### Values of longitudinal speed of sound and minimum optical phonon frequency in crystals of space group P3m1

All values in the table were calculated with r2SCAN using the unnamed plane-wave code. They cover the longitudinal speed of sound and minimum optical phonon frequency of 10 crystals of space group P3m1.

| crystal | longitudinal speed of sound (km/s) | min. optical phonon at Γ (cm⁻¹) |
|---|---|---|
| Zn2Hg2SeS3 | 3.80 | 21.20 |
| BeCd5Se3S3 | 4.02 | 22.93 |
| Ag2RhIr | 4.42 | 53.30 |
| Zn3TeSeS | 4.43 | 31.63 |
| AgGaS2 | 4.56 | 47.17 |
| Al3Ga3SbAs5 | 5.30 | 39.25 |
| HfWN | 5.37 | 104.69 |
| AgRhRu2 | 5.46 | 60.01 |
| TaNbC | 6.14 | 143.92 |
| Si7Ge5 | 6.85 | 52.44 |

The minimum optical phonon frequency follows the longitudinal speed of sound in most cases: a higher longitudinal speed of sound, a higher minimum optical phonon frequency. Al3Ga3SbAs5 has a higher longitudinal speed of sound than Ag2RhIr, 5.30 km/s against 4.42 km/s, but a lower minimum optical phonon frequency, 39.25 cm⁻¹ against 53.30 cm⁻¹. This runs against the trend.

A further exception: Si7Ge5 has the higher longitudinal speed of sound (6.85 km/s against 5.37 km/s for HfWN), yet its minimum optical phonon frequency is lower (52.44 cm⁻¹ against 104.69 cm⁻¹). With almost equal longitudinal speeds of sound, 5.30 km/s and 5.37 km/s, Al3Ga3SbAs5 and HfWN still differ clearly in minimum optical phonon frequency: 39.25 cm⁻¹ against 104.69 cm⁻¹. Crystals that contain selenium, 3 in total, average 25.25 cm⁻¹ in minimum optical phonon frequency. The remaining crystals average 71.54 cm⁻¹.